Calculated with PBE in GPAW 26.7.0, the degree of spin polarisation near the Fermi level, volume per atom and Fermi velocity of 6 crystals of space group P4/mmm that contain ruthenium are set out below.

| crystal | degree of spin polarisation (%) | volume per atom (Å³) | mean Fermi velocity (×10⁵ m/s) |
|---|---|---|---|
| Al2FeRu | 49.8 | 12.9 | 3.47 |
| Co2RhRu | 21.3 | 12.4 | 3.31 |
| CoRu | 6.8 | 12.2 | 3.94 |
| Co2IrRu | 6.3 | 12.4 | 3.95 |
| CoPdRu2 | 5.0 | 13.4 | 3.27 |
| Fe2PdRu | 1.7 | 13.2 | 2.96 |

The volume per atom ranges from 12.2 Å³ for CoRu to 13.4 Å³ for CoPdRu2. There is a general tendency for a larger volume per atom to be accompanied by a lower Fermi velocity. Compare Al2FeRu with Co2RhRu: the volume per atom is 12.9 Å³ for Al2FeRu and 12.4 Å³ for Co2RhRu, so larger for Al2FeRu, whereas the Fermi velocity of Al2FeRu, 3.47 ×10⁵ m/s, is higher than that of Co2RhRu, 3.31 ×10⁵ m/s.